Calculated ionisation energy and minimum direct gap for films that contain barium

For 10 films that contain barium, the ionisation energy and minimum direct gap were calculated with HSE06@PBE, using GPAW 26.7.0. The results are given in the following table. Structural relaxation had been carried out earlier with PBE, not with the method of these calculations.

\begin{tabular}{lrrrr}
\hline
crystal & crystal structure & film & ionisation energy (eV) & minimum direct gap (eV) \\
\hline
BaCa2F6(010) & Immm & 11.7 Å & 8.90 & 7.33 \\
BaWO4(001) & I4\_1/a & 6.5 Å & 8.06 & 6.38 \\
BaMgC2O6(11-20) & R-3m & 10.2 Å & 7.87 & 5.84 \\
BaSrCl2F2(110) & Imma & 8.6 Å & 7.53 & 6.39 \\
Ba2LaTaO6(010) & C2/m & 9.2 Å & 6.24 & 3.63 \\
BaSr2MgO4(11-20) & – & 8 Å, Mg at the surface & 4.97 & 3.08 \\
BaSe(110) & rock salt & 4.7 Å & 4.86 & 3.24 \\
BaAg2S2(11-20) & P-3m1 & 8.8 Å & 4.86 & 2.08 \\
Ba2SO(11-20) & P3m1 & 6.9 Å & 4.55 & 3.00 \\
Ba2AgSb(110) & Heusler & 14.8 Å & 3.08 & 0.77 \\
\hline
\end{tabular}

In general, the ionisation energy is higher where the minimum direct gap is larger. An exception is found in BaSrCl2F2(110) and BaWO4(001): the minimum direct gap of BaSrCl2F2(110) is larger (6.39 eV against 6.38 eV), but its ionisation energy of 7.53 eV is lower than the 8.06 eV of BaWO4(001). The largest minimum direct gap in the table is that of BaCa2F6(010), at 7.33 eV, and the smallest is that of Ba2AgSb(110), at 0.77 eV.